## Electron affinity, band gap and mean nearest-neighbour distance of films that contain antimony

This table holds electron affinity, band gap and mean nearest-neighbour distance for 11 films that contain antimony. The calculations used PBEsol as implemented in the unnamed plane-wave code.

```
crystal,crystal structure,film,electron affinity (eV),band gap (eV),mean nearest-neighbour distance (Å)
NaSb(001),P2_1/c,5.5 Å,2.460,1.20,3.0081
In4CdSb4S(11-20),R3m,9.1 Å,3.850,0.92,2.7085
Al2Ga3InSb6(10-10),P31m,6.6 Å,4.510,0.49,2.6496
KNa2SbS4(001),I-42m,3.9 Å,3.841,2.39,2.5830
AlIn4Sb2P3(010),Cm,8.5 Å,3.958,1.07,2.5205
Al2SbP(11-20),P3m1,6.1 Å,4.634,0.47,2.4160
Zn7Al7Sb2P5S7(11-20),–,"13 Å, Sb at the surface",4.025,1.46,2.3145
Ga2BSbAs2(11-20),P3m1,7.8 Å,4.262,0.62,2.2654
GaInSbN(11-20),R3m,3.9 Å,3.648,1.46,2.0934
SrBiSbO6(11-20),P312,10.9 Å,5.891,1.17,2.0412
SbPO4(010),P2_1/m,7.3 Å,3.015,3.91,1.6465
```

Where the electron affinity is larger, the band gap is usually smaller. KNa2SbS4(001) and NaSb(001) break the trend. With 3.841 eV, the electron affinity of KNa2SbS4(001) is larger than the 2.460 eV of NaSb(001). The band gap of KNa2SbS4(001) is larger, though: 2.39 eV against 1.20 eV.

SrBiSbO6(11-20) and Ga2BSbAs2(11-20) are also an exception. SrBiSbO6(11-20) has the larger electron affinity (5.891 eV against 4.262 eV), but its band gap is larger: 1.17 eV against 0.62 eV. The largest band gap is found for SbPO4(010) (3.91 eV), the smallest band gap for Al2SbP(11-20) (0.47 eV).